### Phosphorus-doped crystals that contain sulfur: distance to the site's neighbours and maximum gap near the Fermi level

This memo reports distance to the site's neighbours and maximum gap near the Fermi level for 18 phosphorus-doped crystals that contain sulfur. All values come from PBE+D3(BJ) calculations in GPAW.

```
crystal    crystal structure                                                               defect  mean distance to neighbours (Å)  max. gap near the Fermi level (eV)
Hf2SeS3                 P3m1                                            P-doped, cell of 24 atoms                           2.5716                               0.316
Mo2Se3S                 P3m1                                            P-doped, cell of 24 atoms                           2.4168                               0.205
SnS2               CdI2 type                                            P-doped, cell of 27 atoms                           2.5934                               0.770
WMoSeS3                   Pm                                            P-doped, cell of 24 atoms                           2.4092                               0.436
Mo2TeS3                   Cm                                            P-doped, cell of 24 atoms                           2.4269                               0.339
WMoSe3S                 P3m1    P-doped, −2% biaxial strain in the (0001) plane, cell of 24 atoms                           2.4187                               0.538
HfS2               CdI2 type                                            P-doped, cell of 27 atoms                           2.5633                               0.512
ZrHfS4                 P-3m1  P-doped, +1.5% biaxial strain in the (0001) plane, cell of 24 atoms                           2.5753                               0.313
WMoSe2S2                P3m1                                            P-doped, cell of 36 atoms                           2.4041                               0.409
WSeS                   P-3m1                                            P-doped, cell of 24 atoms                           2.4159                               0.314
HfSeS                   P2/m                                            P-doped, cell of 24 atoms                           2.5384                               0.332
WMoTe2S2                P3m1                                            P-doped, cell of 24 atoms                           2.4179                               0.346
W2Mo2Se7S                 Pm                                            P-doped, cell of 24 atoms                           2.4025                               0.432
W3MoS8                  Pmm2                                            P-doped, cell of 24 atoms                           2.4192                               0.458
W2Se3S                  P3m1                                            P-doped, cell of 24 atoms                           2.4215                               0.414
W2SeS3                  P3m1                                            P-doped, cell of 24 atoms                           2.4168                               0.625
SnSeS                   P3m1                                            P-doped, cell of 27 atoms                           2.6298                               0.353
MoS2                P6_3/mmc                                            P-doped, cell of 24 atoms                           2.4121                               0.428
```

These results do not tie the distance to the site's neighbours to the maximum gap near the Fermi level in any consistent way. P-doped SnS2 has the largest maximum gap near the Fermi level in the table, at 0.770 eV, and P-doped Mo2Se3S the smallest, at 0.205 eV.